For 8 crystals that contain selenium I ran PET-OMat-S calculations in UPET. The table gives the resulting formation energy, mean nearest-neighbour distance and shear modulus.

| crystal | structure | formation energy (eV/atom) | mean nearest-neighbour distance (Å) | shear modulus (GPa) |
|---|---|---|---|---|
| ZrVSe4 | P4/mmm | -0.6716 | 2.757 | 9 |
| Pb4TeSeS2 | Cmmm | -0.4794 | 3.077 | 22 |
| MnCrSe2 | P-3m1 | -0.3421 | 2.648 | 27 |
| Ag4Bi4Se7S | R3m | -0.2482 | 2.871 | 17 |
| TaNbV2Se8 | P-1 | -0.6143 | 2.523 | 44 |
| Cd2Sn2TeSe3 | Pmmm | -0.3897 | 2.952 | 23 |
| Ca3SeS2 | P-6m2 | -2.0426 | 2.882 | 32 |
| Mg3Zn3Se4S2 | P-4m2 | -1.0079 | 2.465 | 22 |

I find no clear relation between the formation energy and the mean nearest-neighbour distance in this table. The formation energy ranges from -2.0426 eV/atom for Ca3SeS2 to -0.2482 eV/atom for Ag4Bi4Se7S.